## Surface energy and work function in a set of films with (110) faces

For 10 films with (110) faces, the surface energy and work function were calculated with r2SCAN using VASP, and the results are collected in the table below.

| crystal | crystal structure | film | surface energy (J/m²) | work function (eV) |
|---|---|---|---|---|
| VO2(110) | P4_2/mnm | 9.6 Å | 0.6 | 5.7 |
| Pt5Rh(110) | P4/mmm | 7.8 Å | 2.1 | 5.6 |
| NiCu2(110) | fluorite | 5.6 Å | 1.5 | 4.8 |
| VRu(110) | CsCl type | 12.6 Å | 2.4 | 4.6 |
| TiMo8(110) | I4/mmm | 13.3 Å | 3.0 | 4.5 |
| InAu3Sb2(110) | I4/mmm | 8.4 Å | 0.4 | 4.4 |
| Ru(110) | fcc | 16.0 Å | 2.9 | 4.4 |
| Hf2InPt2Sb(110) | I-42d | 8.9 Å | 1.9 | 4.3 |
| Ag8Au(110) | I4/mmm | 6.1 Å | 1.0 | 4.3 |
| MgSc(110) | CsCl type | 7.6 Å | 1.2 | 3.9 |

At 5.7 eV, the work function of VO2(110) exceeds that of every other entry, and at 3.9 eV, the work function of MgSc(110) is below all the rest. No clear relationship between the surface energy and the work function emerges from this table.